The following values are calculated, not measured: net spin moment per atom and density of states near the Fermi level for 8 crystals that contain barium, obtained with r2SCAN in the unnamed code. Before these calculations, the structures were relaxed with a different method, PBEsol.

```
crystal    structure  net moment per atom (μB)  DOS within 0.2 eV of the Fermi level (states/eV per atom)
Ba2CrNiO6     P4/mmm                      0.20                                                      0.403
BaCo2As2      I4/mmm                      0.22                                                      0.623
Ba2VCrO6      P4/mmm                      0.30                                                      0.286
Ba2VCoO6        Pmm2                      0.32                                                      0.208
Ba2VMnO6        Pmm2                      0.40                                                      0.141
BaCaRu2O6         Pm                      0.41                                                      0.241
Ba2VFeO6        Pmm2                      0.46                                                      0.178
Ba2MnFeO6     P4/mmm                      0.70                                                      0.104
```

At the upper end of the density of states near the Fermi level values is BaCo2As2 with 0.623 states/eV per atom. At the lower end is Ba2MnFeO6 with 0.104 states/eV per atom. The density of states near the Fermi level and the net spin moment per atom broadly move in opposite directions. Crystals with a higher density of states near the Fermi level mostly have a smaller net spin moment per atom. One departure from the trend: BaCo2As2 has a higher density of states near the Fermi level than Ba2CrNiO6 (0.623 states/eV per atom versus 0.403 states/eV per atom), while its net spin moment per atom is larger (0.22 μB versus 0.20 μB).